# Table: density of states near the Fermi level, work function, mean nearest-neighbour distance and surface energy for films with (11-20) faces that contain nitrogen

Below are the density of states near the Fermi level, work function, mean nearest-neighbour distance and surface energy of 12 films with (11-20) faces that contain nitrogen. None of these numbers comes from experiment. They were all calculated in VASP 6.6.1 at the LDA level.

```
crystal         crystal structure    film  DOS within 0.2 eV of the Fermi level (states/eV per atom)  work function (eV)  mean nearest-neighbour distance (Å)  surface energy (J/m²)
Ti2CN(11-20)                 R-3m   8.9 Å                                                       0.43                3.97                               2.0335                   3.74
TaNbN2(11-20)               P-6m2   7.3 Å                                                       0.52                4.48                               2.1190                   3.49
NbN(11-20)                WC type   8.7 Å                                                       0.56                4.35                               2.1311                   3.41
NbW2CN2(11-20)              P-6m2   8.7 Å                                                       0.37                4.77                               2.1072                   3.40
NbAlN2(11-20)                R-3m   7.2 Å                                                       0.34                3.94                               2.0003                   3.25
ZrMoCN(11-20)                P3m1   7.5 Å                                                       0.56                3.97                               2.0880                   3.00
TiMoN2(11-20)               P-3m1   9.9 Å                                                       0.47                3.77                               2.0595                   2.96
HfNbN2(11-20)               P-3m1   4.5 Å                                                       0.70                4.13                               2.0374                   2.96
MoN(11-20)               P6_3/mmc   5.6 Å                                                       0.57                4.49                               2.0580                   2.83
WN(11-20)                 WC type  10.0 Å                                                       0.48                4.76                               2.1252                   2.30
RuWN2(11-20)                 P3m1   7.1 Å                                                       0.57                4.86                               1.9647                   1.80
AlInSbN(11-20)                R3m   5.8 Å                                                       0.16                4.85                               2.0920                   0.59
```

In this table, knowing the mean nearest-neighbour distance of a crystal tells you little about its work function. The two are not clearly linked. A similar mean nearest-neighbour distance does not mean a similar work function. ZrMoCN(11-20) and AlInSbN(11-20) show this. The mean nearest-neighbour distance is 2.0880 Å against 2.0920 Å, but the work function is 3.97 eV against 4.85 eV.